## Calculated volume per atom, formation energy and density for crystals of space group Cmcm

Below you find the volume per atom, formation energy and density for 11 crystals of space group Cmcm. The numbers are calculated values. We used PBE in VASP. The mean atomic mass is not a calculated result. It follows from the formula.

<table>
<tr><th>crystal</th><th>volume per atom (Å³)</th><th>formation energy (eV/atom)</th><th>mean atomic mass (u)</th><th>density (g/cm³)</th></tr>
<tr><td>NaBF4</td><td>12.628</td><td>−2.94</td><td>18</td><td>2.4</td></tr>
<tr><td>SrSi</td><td>27.768</td><td>−0.47</td><td>58</td><td>3.5</td></tr>
<tr><td>VFeO4</td><td>12.336</td><td>−1.85</td><td>28</td><td>3.8</td></tr>
<tr><td>Cs2LiBi</td><td>47.069</td><td>−0.43</td><td>120</td><td>4.2</td></tr>
<tr><td>CuS</td><td>17.208</td><td>−0.20</td><td>48</td><td>4.6</td></tr>
<tr><td>LiTaO3</td><td>14.422</td><td>−2.58</td><td>47</td><td>5.4</td></tr>
<tr><td>BaSrZr2O6</td><td>14.657</td><td>−3.31</td><td>50</td><td>5.7</td></tr>
<tr><td>Sn2PbSeS2</td><td>26.562</td><td>−0.46</td><td>98</td><td>6.1</td></tr>
<tr><td>TiNi</td><td>13.803</td><td>−0.40</td><td>53</td><td>6.4</td></tr>
<tr><td>Hf3Pt2Si3</td><td>16.650</td><td>−1.00</td><td>126</td><td>12.6</td></tr>
<tr><td>Pt3Si2</td><td>15.307</td><td>−0.64</td><td>128</td><td>13.9</td></tr>
</table>

Of all crystals here, Cs2LiBi has the largest volume per atom: 47.069 Å³. VFeO4 has the smallest volume per atom: 12.336 Å³. In most cases a higher mean atomic mass goes with a larger volume per atom. Pt3Si2 and SrSi break the pattern. Pt3Si2 has the higher mean atomic mass, at 128 u against 58 u. Its volume per atom, 15.307 Å³, is smaller than the 27.768 Å³ of SrSi.